Given: the ionisation energy and band gap of 16 films that contain barium, as calculated with PBE in the unnamed code.

\begin{tabular}{lrrrr}
\hline
crystal & crystal structure & film & ionisation energy (eV) & band gap (eV) \\
\hline
Ba2YNbO6(110) & Fm-3m & 9.0 Å & 5.306 & 2.359 \\
BaS(110) & rock salt & 11.4 Å & 3.740 & 1.721 \\
BaSrO2(11-20) & R-3m & 5.7 Å & 2.624 & 0.923 \\
BaCaGa4P4(11-20) & P-3m1 & 3.9 Å & 3.336 & 0.722 \\
Ba2MnO3(001) & C2/c & 19.0 Å & 2.167 & 0.602 \\
BaSr2PbO4(11-20) & – & 8 Å, Pb at the surface & 3.973 & 2.620 \\
BaCdPF(100) & P4/nmm & 10.9 Å & 3.711 & 1.035 \\
BaF2(001) & Pnma & 12.0 Å & 6.843 & 5.876 \\
BaSb2O6(11-20) & P-31m & 5.4 Å & 6.227 & 2.486 \\
BaSr2CaO4(11-20) & – & 8 Å, Ca at the surface & 3.398 & 1.924 \\
Ba2ZnMoO6(110) & Fm-3m & 11.6 Å & 5.449 & 1.966 \\
BaLi2GeS4(100) & I-42m & 13.4 Å & 6.106 & 2.171 \\
BaZrO3(100) & I4/mcm & 6.0 Å & 4.722 & 3.474 \\
Ba2PdO3(100) & Immm & 3.9 Å & 1.736 & 0.466 \\
BaAu2PbO4(010) & C2/m & 3.8 Å & 5.417 & 0.533 \\
Ba3P4(010) & Fdd2 & 9.2 Å & 2.762 & 0.598 \\
\hline
\end{tabular}

BaF2(001) has the highest ionisation energy in the table, 6.843 eV. Ba2PdO3(100) has the lowest ionisation energy, 1.736 eV. As a tendency, the band gap is larger where the ionisation energy is higher. BaAu2PbO4(010) breaks this tendency: its ionisation energy is higher than that of BaSr2CaO4(11-20) (5.417 eV against 3.398 eV), yet its band gap is smaller (0.533 eV against 1.924 eV).